This section collects minimum optical phonon frequency, Debye temperature and longitudinal speed of sound for 9 crystals that contain tellurium. The values are results of PET-OMat-S calculations carried out with UPET 0.3.1.

```
crystal	structure	min. optical phonon at Γ (cm⁻¹)	elastic Debye temperature (K)	longitudinal speed of sound (km/s)
Ca3Te2Se	P-6m2	55.35	247	4.11
Ba2HgTeO6	Fm-3m	-118.23	282	4.46
Fe2TeSe	P-6m2	83.42	192	3.35
MgZn2Hg2Te5	I-4m2	20.72	168	3.10
GdLuTe2	R-3m	67.80	170	3.20
Mg3Zn3Cd2Te8	Cmm2	36.72	186	3.47
Cd4TeSe3	P-43m	40.89	176	3.37
MgHgTeSe	Pmm2	28.13	165	3.17
Zn2TeS	P-4m2	63.80	261	4.19
```

For these crystals, knowing the minimum optical phonon frequency says little about the Debye temperature. The 3 crystals that contain mercury have a mean minimum optical phonon frequency of -23.13 cm⁻¹, the others one of 58.00 cm⁻¹. At the upper end of the minimum optical phonon frequency column stands Fe2TeSe with 83.42 cm⁻¹. At the lower end stands Ba2HgTeO6 with -118.23 cm⁻¹. When reading the phonon table, treat each negative frequency as an imaginary one. A structure with an imaginary frequency is not stable in this form.